Formation energy, volume per atom, Drude plasma energy and product of resistivity and mean free path for a set of crystals that contain nickel

Listed here are the formation energy, volume per atom, Drude plasma energy and product of resistivity and mean free path of 7 crystals that contain nickel. All values were obtained from r2SCAN calculations run in the unnamed code.

| crystal | structure | formation energy (eV/atom) | volume per atom (Å³) | Drude plasma energy (eV) | resistivity × mean free path (×10⁻¹⁶ Ω m²) |
|---|---|---|---|---|---|
| Ni4Mo | I4/m | -0.038 | 11.3 | 3.255 | 10.895 |
| CoNiW2 | Pmmm | 0.145 | 13.0 | 5.537 | 9.475 |
| Al3NiCuPt | P4mm | -0.638 | 13.0 | 6.328 | 10.797 |
| TiAl3Ni2 | P-3m1 | -0.524 | 13.4 | 4.449 | 11.811 |
| NiAgIr2 | P4/mmm | 0.452 | 14.0 | 6.700 | 5.412 |
| In3Ni2Cu | Cmmm | -0.181 | 17.4 | 5.575 | 11.928 |
| In4NiAg | P4/mmm | -0.123 | 21.6 | 6.967 | 11.077 |

- In terms of volume per atom, In4NiAg comes out on top with 21.6 Å³, and Ni4Mo at the bottom with 11.3 Å³.
- Drude plasma energy and volume per atom follow each other loosely: the crystals with a higher Drude plasma energy are mostly those with a larger volume per atom.
- A counterexample is given by Al3NiCuPt and TiAl3Ni2. Although Al3NiCuPt has the higher Drude plasma energy (6.328 eV against 4.449 eV), a smaller volume per atom is obtained for it (13.0 Å³ against 13.4 Å³).
- The volume per atom of CoNiW2 (13.0 Å³) and that of In3Ni2Cu (17.4 Å³) differ clearly, even though their Drude plasma energy is almost the same (5.537 eV and 5.575 eV).